### The lattice parameter b and lattice parameter a of crystals of space group P2/m that contain gold

Listed below are 10 crystals of space group P2/m that contain gold together with their lattice parameter b and lattice parameter a, as calculated with PET-OMAD-S using UPET.

| crystal | b (Å) | a (Å) |
|---|---|---|
| Al2CuAu | 2.908 | 4.5085 |
| Cu3AuGe4 | 3.889 | 5.0099 |
| Cu3AuSn4 | 4.175 | 5.1166 |
| Cu3AuSb4 | 4.213 | 5.1552 |
| In4Cu3Au | 4.230 | 5.0479 |
| CuAu3Sn2Sb2 | 4.264 | 5.4140 |
| Au3PtSn4 | 4.271 | 5.4979 |
| CuAu3Sn4 | 4.278 | 5.4115 |
| CuAu3Sb4 | 4.326 | 5.4218 |
| Ag3AuSn4 | 4.333 | 5.5347 |

The largest lattice parameter a in the table belongs to Ag3AuSn4 (5.5347 Å), the smallest to Al2CuAu (4.5085 Å). Crystals with a larger lattice parameter b tend to have a larger lattice parameter a as well. One counterexample is In4Cu3Au, whose lattice parameter b of 4.230 Å is larger than that of Cu3AuSn4 (4.175 Å). Its lattice parameter a of 5.0479 Å is nevertheless smaller than the 5.1166 Å found for Cu3AuSn4. The 5 crystals that contain tin have a mean lattice parameter a of 5.3949 Å, while the others average 5.0287 Å.